For 13 crystals that contain aluminium we calculated the Debye temperature, density and bulk modulus with PET-OMAD-S, using UPET, and the results are collected in the following table.

| crystal | elastic Debye temperature (K) | density (g/cm³) | bulk modulus (GPa) |
|---|---|---|---|
| ScAlGa2N4 (Cmmm) | 760 | 5.8 | 218 |
| Ta2AlB6 (R-3m) | 660 | 9.4 | 239 |
| Al2Ga3InN6 (P3m1) | 599 | 5.5 | 173 |
| AlGaPN (P222_1) | 541 | 3.9 | 118 |
| TiNb4AlC2 (P-6m2) | 465 | 6.7 | 158 |
| AlSnBrN2 (I-4m2) | 443 | 5.4 | 118 |
| Al5As2P3 (I-4m2) | 441 | 2.9 | 77 |
| Hf3AlN (Cmcm) | 345 | 11.7 | 140 |
| AlGa10SbP12 (P1) | 315 | 4.1 | 73 |
| ScAlGaInSe6 (R3) | 246 | 5.4 | 70 |
| Al2GaInSb4 (P-42m) | 244 | 5.0 | 49 |
| AlGa4Sb5 (I-4m2) | 243 | 5.3 | 48 |
| KLaAl2As2 (Pm) | 206 | 3.5 | 24 |

ScAlGa2N4 has the highest Debye temperature here, 760 K, while KLaAl2As2 has the lowest Debye temperature, 206 K. As a rule of thumb for this table, the bulk modulus is higher in crystals whose Debye temperature is higher. Not every pair fits. AlGaPN has a Debye temperature of 541 K and Hf3AlN one of 345 K, so the Debye temperature of AlGaPN is higher, but the bulk modulus of AlGaPN is lower: 118 GPa, compared with 140 GPa for Hf3AlN. The mean Debye temperature is 267 K for the 3 crystals that contain antimony and 471 K for those that do not.